For 11 crystals of space group P-4m2 the effective electron mass and effective hole mass were computed with r2SCAN, using GPAW, and the results are listed below. All structures used here come from an earlier relaxation with PBEsol. Keep in mind that the average atomic mass is simply worked out from the formula and involves no calculation of the crystal.

| crystal | electron mass (mₑ) | hole mass (mₑ) | mean atomic mass (u) |
|---|---|---|---|
| Al2AsP | 0.295 | 0.312 | 39.96 |
| NaLiHgTe2 | 0.118 | 0.301 | 97.14 |
| GaAlSb2 | 0.079 | 0.140 | 85.06 |
| ScAlGa2N4 | 0.308 | 0.897 | 33.43 |
| Si5Sn3 | 0.282 | 0.145 | 62.07 |
| GaBP2 | 0.255 | 0.243 | 35.62 |
| TiSiC2 | 0.469 | 0.738 | 24.99 |
| ZrSnC2 | 0.316 | 0.542 | 58.49 |
| ScInN2 | 0.283 | 1.094 | 46.95 |
| ZnBeS2 | 0.405 | 0.457 | 34.63 |
| In2AsP | 0.041 | 0.101 | 83.88 |

Crystals with a larger effective electron mass tend to have a larger effective hole mass as well, though this is a tendency rather than a strict rule. ZnBeS2 goes against this. Its effective electron mass is larger than that of ScInN2 (0.405 mₑ against 0.283 mₑ), yet its effective hole mass is smaller (0.457 mₑ against 1.094 mₑ).

NaLiHgTe2 and Si5Sn3 break the pattern as well. Although Si5Sn3 has the larger effective electron mass (0.282 mₑ, compared with 0.118 mₑ for NaLiHgTe2), its effective hole mass of 0.145 mₑ is smaller than the 0.301 mₑ of NaLiHgTe2. Among the crystals, 3 contain phosphorus. Their average effective hole mass is 0.219 mₑ, against 0.539 mₑ for the rest of the table.